# Point defects in crystals that contain titanium and their calculated gap between filled and empty levels and outward shift of the neighbours

We calculated the gap between filled and empty levels and outward shift of the neighbours of 7 point defects in crystals that contain titanium with PBEsol as implemented in GPAW, and the table that follows reports the values obtained.

```
crystal    crystal structure                                               defect  gap between filled and empty levels (eV)  mean outward shift of neighbours (Å)
Li5TiP3                 C2/c                         Ti vacancy, cell of 35 atoms                                      0.00                                   0.4
Sr2HfTiO6               I4/m                  Hf-on-Ti antisite, cell of 40 atoms                                      2.93                                   0.1
ZrTiO4                Pmc2_1  O vacancy (next to 2 Ti and 1 Zr), cell of 23 atoms                                      0.07                                   0.0
TiRuTe          half-Heusler                         Te vacancy, cell of 23 atoms                                      0.13                                   0.0
TiCdSb2S6                 R3           Sb vacancy (site 1 of 2), cell of 29 atoms                                      0.00                                   0.0
TiSi3C4                 Pmm2           Si vacancy (site 2 of 2), cell of 31 atoms                                      0.09                                  -0.1
TiPN3                   Amm2            N vacancy (next to 1 P), cell of 29 atoms                                      0.00                                  -0.2
```

Comparing the outward shift of the neighbours with the gap between filled and empty levels, we find no consistent pattern in these data.